## Results for crystals of space group P-4m2 that contain sulfur: density, mean nearest-neighbour distance and band gap

SCAN+rVV10 calculations in VASP 6.6.1 gave the density, mean nearest-neighbour distance and band gap listed here for 7 crystals of space group P-4m2 that contain sulfur. The mean atomic mass needed no calculation beyond the formula.

| crystal | mean atomic mass (u) | density (g/cm³) | mean nearest-neighbour distance (Å) | band gap (eV) |
|---|---|---|---|---|
| Pb2SeS | 131 | 5.9 | 2.8634 | 0.390 |
| Hg2SeS | 128 | 7.8 | 2.5834 | 0.000 |
| Cd2TeS | 96 | 5.4 | 2.6262 | 0.775 |
| ZnHgS2 | 83 | 6.2 | 2.3850 | 0.837 |
| Al3CuAs2S2 | 45 | 3.7 | 2.3492 | 1.579 |
| Al3CuP2S2 | 34 | 2.9 | 2.3115 | 1.446 |
| Be2SeS | 32 | 3.4 | 2.1461 | 2.910 |

Of the crystals listed, Hg2SeS had the highest density, 7.8 g/cm³, and Al3CuP2S2 the lowest density, 2.9 g/cm³. On the whole, a larger band gap went with a lower density in this table. The comparison of ZnHgS2 with Pb2SeS ran the other way. With 0.837 eV against 0.390 eV, ZnHgS2 had the larger band gap, yet its density of 6.2 g/cm³ was higher than the 5.9 g/cm³ of Pb2SeS.